### Computed net spin moment per atom and band gap across crystals that contain nickel

So far, 10 crystals that contain nickel have been calculated with HSEsol in the unnamed plane-wave code, and their net spin moment per atom and band gap are listed in the table. Relaxation of the structures had been done with PBEsol before this step. The mean atomic mass is not a calculated result but follows from the formula.

<table>
<tr><th>crystal</th><th>mean atomic mass (u)</th><th>net moment per atom (μB)</th><th>band gap (eV)</th></tr>
<tr><td>CrNiSe2 (P-3m1)</td><td>67</td><td>0.50</td><td>0.00</td></tr>
<tr><td>InNi2PO6 (R3)</td><td>36</td><td>0.00</td><td>3.38</td></tr>
<tr><td>In2NiS4 (spinel)</td><td>60</td><td>0.29</td><td>0.00</td></tr>
<tr><td>AlNi3 (Cu3Au type)</td><td>51</td><td>0.30</td><td>0.00</td></tr>
<tr><td>InNi2AsO6 (R3)</td><td>40</td><td>0.00</td><td>2.52</td></tr>
<tr><td>Ni3TeO6 (R3)</td><td>40</td><td>0.20</td><td>2.31</td></tr>
<tr><td>Ni4N (Pm-3m)</td><td>50</td><td>0.49</td><td>0.00</td></tr>
<tr><td>NiWO4 (P2/c)</td><td>51</td><td>0.33</td><td>3.06</td></tr>
<tr><td>InNi2SbO6 (R3)</td><td>45</td><td>0.00</td><td>2.49</td></tr>
<tr><td>CaCoNiGe2 (I-4m2)</td><td>61</td><td>0.25</td><td>0.00</td></tr>
</table>

In the series InNi2PO6 3.38 eV, InNi2AsO6 2.52 eV, InNi2SbO6 2.49 eV, where one element moves down its group, the band gap falls at each step. With some exceptions, the crystals whose mean atomic mass is higher show a smaller band gap. For NiWO4 and Ni3TeO6, things go the other way: NiWO4 leads in mean atomic mass with 51 u against 40 u, but its band gap is larger, at 3.06 eV compared with 2.31 eV. Of the crystals listed, 5 contain oxygen. Their mean band gap is 2.75 eV, while the remaining ones average 0.00 eV.